Formation energy and mean nearest-neighbour distance of crystals of two elements

The table lists formation energy and mean nearest-neighbour distance for 10 crystals of two elements, calculated with SevenNet-0 in SevenNet.

| crystal | structure | formation energy (eV/atom) | mean nearest-neighbour distance (Å) |
|---|---|---|---|
| TaIr3 | P6_3/mmc | -0.66 | 2.733 |
| InNi | CsCl type | -0.12 | 2.727 |
| GaGe | I-4m2 | 0.11 | 2.657 |
| AlMo | P2/m | -0.21 | 2.646 |
| Ti2Se | CdI2 type | -0.72 | 2.572 |
| AlCu3 | P-3m1 | -0.06 | 2.551 |
| NiCu | R-3m | 0.02 | 2.505 |
| AuS | wurtzite | 0.07 | 2.447 |
| WB | I4_1/amd | -0.47 | 2.109 |
| Ni4B3 | C2/c | -0.30 | 1.972 |

TaIr3 has the largest mean nearest-neighbour distance in the table, 2.733 Å, and Ni4B3 the smallest, 1.972 Å. No clear trend links the formation energy to the mean nearest-neighbour distance in these crystals.